**The calculated band gaps of a set of crystals of space group C2/m**

Using HLE17 in VASP 6.6.1, we calculated the band gaps of 8 crystals of space group C2/m, and the results are collected in the table below. Before any of these values were calculated, the structures were relaxed using r2SCAN. Mean atomic masses come straight from the formulae rather than from the calculations.

```
crystal	mean atomic mass (u)	band gap (eV)
ZrO2	41	4.6
TiO2	27	2.8
CaV2O6	26	2.7
Al2AgAuO4	53	1.6
SnO2	50	1.4
Ag3BiTe4	130	0.0
W2S3O3	64	0.0
Au3BiTe4	164	0.0
```

A higher mean atomic mass tends to go with a smaller band gap in this table. One pair that breaks the pattern is ZrO2 and CaV2O6. Although ZrO2 has a higher mean atomic mass (41 u, compared with 26 u for CaV2O6), its band gap is larger (4.6 eV, compared with 2.7 eV).